For this exercise we take 12 crystals of space group Pmm2 and tabulate their density of states near the Fermi level, volume per atom and formation energy, values that were calculated with PBE using CP2K 2026.2.

```
crystal     DOS within 0.2 eV of the Fermi level (states/eV per atom)  volume per atom (Å³)  formation energy (eV/atom)
Ni4BiAs3                                                          0.7                 16.15                      -0.141
Al5NiRh2                                                          0.4                 14.26                      -0.563
Pt2Ir2WMo3                                                        0.5                 15.20                      -0.330
Cu3AsP                                                            0.5                 16.63                       0.077
NbMoN2                                                            0.4                 10.55                      -0.741
VSnPbC                                                            0.6                 23.02                       0.641
CoIrSiGe                                                          0.5                 13.45                      -0.176
Ta3Nb3Al2                                                         1.4                 17.62                      -0.150
NbSiSnC                                                           0.6                 17.37                       0.548
HfTiNb2N4                                                         0.4                 10.68                      -1.490
TaNbP2                                                            0.2                 15.98                      -1.019
Ni2Pt2WMo3                                                        0.8                 14.48                      -0.154
```

If we order the crystals by formation energy, the volume per atom mostly increases along the list, so a higher formation energy tends to come with a larger volume per atom. A case that runs against it is CoIrSiGe, whose formation energy of -0.176 eV/atom exceeds the -1.019 eV/atom of TaNbP2, while its volume per atom of 13.45 Å³ is smaller than the value for TaNbP2, 15.98 Å³. Of all the crystals in the table, VSnPbC has the highest formation energy, 0.641 eV/atom, and HfTiNb2N4 the lowest, -1.490 eV/atom. These results say nothing about whether each crystal can be made in practice, and a few of them exist so far only on paper.